The table lists the mean nearest-neighbour distance, bulk modulus and minimum optical phonon frequency of 11 crystals of space group Imm2, calculated with PET-OMAD-S in UPET 0.3.1. The mean atomic mass column followed directly from each formula and was not calculated.

| crystal | mean atomic mass (u) | mean nearest-neighbour distance (Å) | bulk modulus (GPa) | min. optical phonon at Γ (cm⁻¹) |
|---|---|---|---|---|
| TaNbBi2 | 172.95 | 2.8442 | 118 | 82.2 |
| Al5Sb3As2 | 65.00 | 2.5285 | 57 | 57.0 |
| Zr2HfCN2 | 66.83 | 2.2725 | 235 | 155.4 |
| HfTaVC3 | 74.40 | 2.1663 | 261 | 138.6 |
| TaMoC2 | 75.23 | 2.1906 | 302 | 199.3 |
| TaNbC2 | 74.47 | 2.2543 | 264 | 160.0 |
| Al4GaIn2As7 | 66.55 | 2.4801 | 62 | 41.8 |
| Zr2Hf2CN3 | 74.18 | 2.2529 | 242 | 146.6 |
| Zn2HgSeS2 | 79.07 | 2.3755 | 65 | 37.7 |
| Si8GeC | 30.93 | 2.2446 | 99 | 90.8 |
| Al2In3Sb3P2 | 82.57 | 2.5968 | 54 | 32.2 |

Where the bulk modulus was higher, the minimum optical phonon frequency was usually higher too. Against this, HfTaVC3 had a higher bulk modulus than Zr2HfCN2 (261 GPa and 235 GPa), while its minimum optical phonon frequency was lower (138.6 cm⁻¹ and 155.4 cm⁻¹). The comparison of Zn2HgSeS2 with Al5Sb3As2 also went against the tendency: with the higher bulk modulus of the two (65 GPa against 57 GPa), Zn2HgSeS2 still had the lower minimum optical phonon frequency (37.7 cm⁻¹ against 57.0 cm⁻¹). For the 6 entries that contain carbon, the mean minimum optical phonon frequency came to 148.4 cm⁻¹. For the others it came to 50.2 cm⁻¹. The minimum optical phonon frequency was highest for TaMoC2, with 199.3 cm⁻¹, and lowest for Al2In3Sb3P2, with 32.2 cm⁻¹.